### Band gaps in a set of crystals of space group Fd-3m

The table lists the band gaps of 9 crystals of space group Fd-3m, calculated with WC in SIESTA 5.4.2. All structures used here had first been relaxed with PBEsol. The mean atomic mass in the table is not a calculated result but follows directly from the formula.

```
crystal   band gap (eV)  mean atomic mass (u)
Sn2Bi2O7          2.687                 69.76
AlTlO2            2.123                 65.84
RbOs2O6           0.000                 62.44
CsAlO2            4.364                 47.97
Ni3S4             0.000                 43.47
RbAlO2            3.371                 36.11
Ca2Nb2O7          1.596                 34.36
KAlO2             2.981                 24.52
NaAlO2            1.489                 20.49
```

For these crystals, knowing the mean atomic mass says little about the band gap.